### Table of lattice parameter a and density for crystals with the rock-salt structure

We calculate the lattice parameter a and density of 10 crystals with the rock-salt structure with vdW-DF, using VASP, and collect the results in the table below. Unlike the other columns, the mean atomic mass comes from the chemical formula, not from a calculation.

| crystal | a (Å) | density (g/cm³) | mean atomic mass (u) |
|---|---|---|---|
| InTe | 6.45 | 6.0 | 121.21 |
| BaS | 6.53 | 4.0 | 84.70 |
| HfC | 4.69 | 12.3 | 95.25 |
| PbSe | 6.33 | 7.5 | 143.09 |
| YSb | 6.29 | 5.6 | 105.33 |
| AuPd | 5.47 | 12.3 | 151.69 |
| CdO | 4.84 | 7.5 | 64.20 |
| PbS | 6.11 | 7.0 | 119.63 |
| LaTe | 6.59 | 6.2 | 133.25 |
| NaI | 6.60 | 3.5 | 74.95 |

Of all entries, NaI shows the largest lattice parameter a (6.60 Å) and HfC the smallest (4.69 Å). The lattice parameter a and the density mostly move in opposite directions: where the lattice parameter a is larger, the density is usually lower. The tendency breaks for LaTe and YSb. With 6.59 Å against 6.29 Å, the lattice parameter a of LaTe is larger, yet its density (6.2 g/cm³) is higher than that of YSb (5.6 g/cm³).